Here the calculated formation energy, maximum atomic spin moment and volume per atom are shown for 8 crystals of four elements. The values come from PBE+U calculations carried out in VASP.

```
crystal	formation energy (eV/atom)	max. spin moment of an atom (μB)	volume per atom (Å³)
Li4V3Ag2F18 (C2/m)	-2.85	1.01	14.39
VTlOF3 (P2_1)	-2.64	1.07	16.03
CoAg2SiO4 (Pc)	-1.65	2.70	13.49
Na4Fe2NiO6 (C2/m)	-1.53	2.97	13.98
LiCoNiF6 (P4_2nm)	-2.49	3.26	11.02
La2CrFeO6 (P2_1/c)	-3.03	4.27	12.41
KAl8Fe3O17 (Cm)	-2.90	4.28	11.50
CaFeB3O7 (Cmme)	-2.76	4.30	9.14
```

- As a general tendency, the volume per atom and the maximum atomic spin moment move in opposite directions: crystals whose volume per atom is larger usually have a smaller maximum atomic spin moment.
- One exception is VTlOF3 compared with Li4V3Ag2F18: its volume per atom is larger, 16.03 Å³ against 14.39 Å³, but its maximum atomic spin moment of 1.07 μB is larger than the 1.01 μB of Li4V3Ag2F18.
- If only the 4 crystals that contain iron are considered, the mean volume per atom is 11.76 Å³. The remaining crystals give a mean of 13.73 Å³.